This table collects calculated elastic constant C44 and shear modulus for 8 crystals of space group Pm-3m, obtained with PET-MAD-S 1.6 in UPET.

```
crystal,C44 (GPa),shear modulus (GPa)
Hf3TaC4,140,170.15
BaSr3F8,34,34.51
Lu4PN3,117,127.17
Y3CdN,64,59.46
Ca3GeSe4,26,33.47
Lu4Sb3P,42,55.64
Sn,16,24.92
InBi3N4,70,77.73
```

Among these crystals, the shear modulus is highest for Hf3TaC4 (170.15 GPa) and lowest for Sn (24.92 GPa). The elastic constant C44 and the shear modulus put the crystals in the same order.